# Overview of effective hole mass and band gap in crystals of space group P4/mmm

All 14 crystals of space group P4/mmm in the table were calculated in SIESTA 5.4.2 with PBEsol, and the effective hole mass and band gap given are the resulting values. Before these calculations, all structures had been relaxed using r2SCAN.

| crystal | hole mass (mₑ) | band gap (eV) |
|---|---|---|
| LaLuAl2O6 | 0.9 | 3.1 |
| Sr3Hf2SnO9 | 1.3 | 2.8 |
| Sr2Zr3SnO9 | 1.6 | 2.7 |
| HfSnPb2O6 | 1.7 | 2.3 |
| ZrTiPb2O6 | 0.4 | 2.2 |
| BaHfAl2O6 | 2.0 | 2.0 |
| La2MgTiO6 | 1.0 | 1.9 |
| HfTiPb2O6 | 0.4 | 1.7 |
| BaZrAl2O6 | 0.8 | 1.6 |
| BaZrGa2O6 | 1.1 | 1.5 |
| Sr2ScTaO6 | 1.5 | 1.3 |
| BaSc2ZrO6 | 0.9 | 1.3 |
| Ba2TiPbO6 | 1.2 | 0.6 |
| BaTiAl2O6 | 1.8 | 0.4 |

Set against each other, the effective hole mass and the band gap of these crystals show no clear connection. Of the crystals in the table, 3 contain tin. Their mean effective hole mass is 1.5 mₑ, while that of the others is 1.1 mₑ.